Using VASP, the effective electron mass, formation energy and minimum direct gap of the 12 crystals of space group Amm2 collected in this table were computed with PBEsol.

```
crystal     electron mass (mₑ)  formation energy (eV/atom)  minimum direct gap (eV)
Sr3MgHF7                  1.43                     −3.3485                     4.36
Zr2HfSiO8                 0.78                     −3.1855                     3.53
Zr2HfSnO8                 0.53                     −3.0833                     2.95
SrCaSn2O6                 0.21                     −2.2573                     2.23
TaSb2PO10                 0.48                     −1.7644                     1.27
CaZn2CdO4                 0.20                     −1.6836                     0.80
CsPbBr3                   0.22                     −1.4185                     1.64
Sc3Al2InN6                0.33                     −1.3522                     1.41
K5PS4Cl2                  1.39                     −1.2940                     2.79
HfPN3                     0.52                     −1.0172                     0.77
CsRbAg4I6                 0.26                     −0.8089                     2.16
Y2AlIn3N6                 0.12                     −0.6703                     0.78
```

Moving to entries with a larger minimum direct gap, one usually finds that the formation energy is lower. This does not hold for K5PS4Cl2 compared with TaSb2PO10. With a larger minimum direct gap, 2.79 eV versus 1.27 eV, K5PS4Cl2 nonetheless has a higher formation energy, −1.2940 eV/atom versus −1.7644 eV/atom. Splitting the table into the 3 crystals that contain nitrogen and the rest gives mean values of minimum direct gap of 0.99 eV and 2.41 eV, respectively. Of all entries, HfPN3 has the smallest minimum direct gap at 0.77 eV, whereas Sr3MgHF7 reaches 4.36 eV, the largest minimum direct gap listed.